Films with (100) faces: ionisation energy, surface energy and minimum direct gap

For 13 films with (100) faces we calculated ionisation energy, surface energy and minimum direct gap with LDA, using VASP, and collected the results in the table.

| crystal | crystal structure | film | ionisation energy (eV) | surface energy (J/m²) | minimum direct gap (eV) |
|---|---|---|---|---|---|
| RbGaF4(100) | I-4m2 | 7.4 Å | 9.0 | 0.128 | 5.0 |
| CsPbBr3(100) | I4/mcm | 4.0 Å | 5.9 | 0.272 | 1.7 |
| GaIn3Te4(100) | I-42m | 8.2 Å | 5.1 | 0.275 | 0.5 |
| LiAgS(100) | Cmcm | 4.5 Å | 5.7 | 0.443 | 2.4 |
| ZnHgF4(100) | Cmmm | 10.5 Å | 7.9 | 0.475 | 1.6 |
| Li2LuCl5(100) | I4/m | 8.1 Å | 7.7 | 0.512 | 3.5 |
| GaInSb2(100) | Pmn2_1 | 6.6 Å | 5.1 | 0.519 | 0.9 |
| Ga2S3(100) | Imm2 | 5.4 Å | 6.3 | 0.651 | 2.0 |
| Bi2TeO2(100) | I4/mmm | 7.9 Å | 4.5 | 0.674 | 1.1 |
| BaBiClO2(100) | Cmcm | 11.6 Å | 6.2 | 1.031 | 1.8 |
| GaAlP2(100) | P-4m2 | 13.4 Å | 5.6 | 1.045 | 1.3 |
| ZrO2(100) | P4_2/nmc | 3.6 Å | 6.4 | 1.173 | 3.7 |
| GeO2(100) | rutile | 11.0 Å | 8.7 | 1.398 | 2.2 |

Crystals with a higher ionisation energy mostly have a larger minimum direct gap as well. ZnHgF4(100) and LiAgS(100) go against this. The ionisation energy is 7.9 eV for ZnHgF4(100) and 5.7 eV for LiAgS(100), while the minimum direct gap is 1.6 eV for ZnHgF4(100) and 2.4 eV for LiAgS(100), so ZnHgF4(100) has the smaller minimum direct gap despite its higher ionisation energy. We find a further exception in GeO2(100) and ZrO2(100). Here GeO2(100) has the higher ionisation energy, 8.7 eV versus 6.4 eV, while its minimum direct gap of 2.2 eV is smaller than the value of 3.7 eV for ZrO2(100).